## Mean nearest-neighbour distance, energy above the bulk and layer spacing across sheets that contain tin

Computed with PET-OMat-S+D3(BJ) (UPET): mean nearest-neighbour distance, energy above the bulk and layer spacing for 14 sheets that contain tin.

| crystal | form | mean nearest-neighbour distance (Å) | energy above the bulk (J/m²) | layer spacing (Å) |
|---|---|---|---|---|
| ZnSnSe2 | 4 layers | 2.5657 | 0.38 | 7.81 |
| ZrHfSnSe6 | 2 layers | 2.6878 | 0.41 | 6.08 |
| SnSe2 | 3 layers | 2.7312 | 0.40 | 6.04 |
| ZrSn3Se8 | 2 layers | 2.7080 | 0.39 | 6.02 |
| Sn4Se3S5 | 2 layers | 2.6204 | 0.34 | 5.97 |
| Sn3SeS5 | 2 layers | 2.5933 | 0.33 | 5.94 |
| HfSn2SeS5 | 2 layers | 2.5703 | 0.35 | 5.91 |
| SnS2 | 2 layers | 2.5811 | 0.33 | 5.87 |
| HfSn3S8 | 2 layers | 2.5655 | 0.34 | 5.86 |
| ZrSnS4 | 3 layers | 2.5574 | 0.38 | 5.75 |
| Hf2TiSnS8 | 2 layers | 2.4927 | 0.41 | 5.72 |
| SnO | 3 layers | 2.1464 | 0.42 | 5.67 |
| Sn3PbO4 | 2 layers | 2.2292 | 0.55 | 4.81 |
| ZnSn3O4 | 3 layers | 2.1001 | 0.42 | 4.63 |

At 2.7312 Å, the mean nearest-neighbour distance of SnSe2 is the largest here. The mean nearest-neighbour distance of ZnSn3O4, 2.1001 Å, is the smallest. Crystals with a larger mean nearest-neighbour distance mostly have a larger layer spacing too. One exception is Sn4Se3S5. Its mean nearest-neighbour distance is larger than that of ZnSnSe2 (2.6204 Å vs 2.5657 Å), but its layer spacing is smaller (5.97 Å vs 7.81 Å). With almost equal mean nearest-neighbour distance (2.5657 Å and 2.5574 Å), ZnSnSe2 and ZrSnS4 still differ clearly in layer spacing (7.81 Å and 5.75 Å).